The table below lists the band gaps of 9 crystals that contain selenium, calculated with TASK in GPAW. The geometries were not optimized with the present method. They had been relaxed with r2SCAN in advance. The column for mean atomic mass requires no calculation, since it is determined by the chemical formula.

| crystal | structure | band gap (eV) | mean atomic mass (u) |
|---|---|---|---|
| GeBi2Te2Se2 | Imm2 | 0.4 | 129.1 |
| InCuSe2 | I-42d | 0.4 | 84.1 |
| Zn2BeTeSe2 | P3m1 | 2.7 | 70.9 |
| YTlSe2 | R-3m | 2.4 | 112.8 |
| MgSe | P4_2/mnm | 5.2 | 51.6 |
| Zn3BeSe4 | P-43m | 3.5 | 65.1 |
| Mg2TeSe | P3m1 | 4.1 | 63.8 |
| Hg2SeS | Cm | 0.2 | 128.1 |
| BaSe | rock salt | 3.5 | 108.2 |

The band gap ranges from 0.2 eV for Hg2SeS to 5.2 eV for MgSe. In general, the band gap is smaller where the mean atomic mass is higher. A counterexample is provided by YTlSe2 and InCuSe2. The former has the higher mean atomic mass, 112.8 u as opposed to 84.1 u, but the larger band gap, 2.4 eV as opposed to 0.4 eV.